# Crystals that contain oxygen, effective electron mass, mean nearest-neighbour distance, density and formation energy from calculation

Listed are 10 crystals that contain oxygen with their effective electron mass, mean nearest-neighbour distance, density and formation energy, as calculated with rVV10 in VASP 6.6.1.

| crystal | electron mass (mₑ) | mean nearest-neighbour distance (Å) | density (g/cm³) | formation energy (eV/atom) |
|---|---|---|---|---|
| BaSiO3 (cubic perovskite) | 0.2 | 2.0821 | 6.2 | -2.6731 |
| PtSe2O5 (C2/c) | 1.7 | 1.7990 | 6.1 | -0.7043 |
| Au2C2SN2O (Pm) | 0.8 | 1.4658 | 5.7 | 0.0348 |
| Ga2Ge2O5 (P-3m1) | 0.2 | 2.1610 | 5.5 | -1.3460 |
| MgGeSn2O4 (Pm) | 0.4 | 2.0705 | 4.7 | -1.6531 |
| CrMo3O12 (Pm) | 1.5 | 1.7524 | 4.4 | -1.9890 |
| MgSnO2 (P4mm) | 0.5 | 2.0714 | 4.0 | -1.9374 |
| Si2SnO6 (C2) | 0.5 | 1.6744 | 3.6 | -2.3866 |
| Si2GeO6 (C2) | 0.5 | 1.6509 | 3.2 | -2.4693 |
| PH2C8OF3 (P-1) | 3.4 | 1.3241 | 1.9 | -0.4331 |

Of the crystals listed, Ga2Ge2O5 has the largest mean nearest-neighbour distance (2.1610 Å) and PH2C8OF3 the smallest mean nearest-neighbour distance (1.3241 Å). The effective electron mass broadly runs against the mean nearest-neighbour distance: crystals whose mean nearest-neighbour distance is larger mostly have a smaller effective electron mass. PtSe2O5 departs from this: its mean nearest-neighbour distance is larger than that of Si2GeO6 (1.7990 Å against 1.6509 Å), yet its effective electron mass is larger (1.7 mₑ against 0.5 mₑ).